Computed change in volume per atom and density of states near the Fermi level for point defects in crystals that contain magnesium

Calculation setup: PBEsol, code VASP. The table gives change in volume per atom and density of states near the Fermi level for 10 point defects in crystals that contain magnesium.

| crystal | crystal structure | defect | change in volume (%) | DOS within 0.4 eV of the Fermi level (states/eV per atom) |
|---|---|---|---|---|
| MgAl4 | P-1 | Pb-doped, cell of 35 atoms | 1.64 | 0.41 |
| Li3MgAl4 | P-4m2 | Ag-doped, cell of 32 atoms | 0.59 | 0.33 |
| MgZrInC | P-6m2 | B-doped, cell of 32 atoms | 1.09 | 0.33 |
| MgHfB4 | Pmmm | 25% Ti | -1.81 | 0.23 |
| MgZrSb2 | R-3m | S-doped, cell of 28 atoms | -2.27 | 0.46 |
| SrMg2 | P6_3/mmc | Ca-doped, cell of 36 atoms | -0.78 | 0.73 |
| MgAl3 | Cmmm | Pb-doped, cell of 32 atoms | 2.57 | 0.36 |
| YMg2 | P6_3/mmc | 25% Sr | 4.42 | 1.00 |
| Mg | hcp | 4.17% Si | -2.24 | 0.40 |
| LaMg2 | cubic Laves | Ag-doped, cell of 24 atoms | -1.86 | 0.97 |

I see no consistent connection between density of states near the Fermi level and change in volume per atom in these data. The highest density of states near the Fermi level in the table belongs to YMg2 with 25% Sr (1.00 states/eV per atom), the lowest to MgHfB4 with 25% Ti (0.23 states/eV per atom).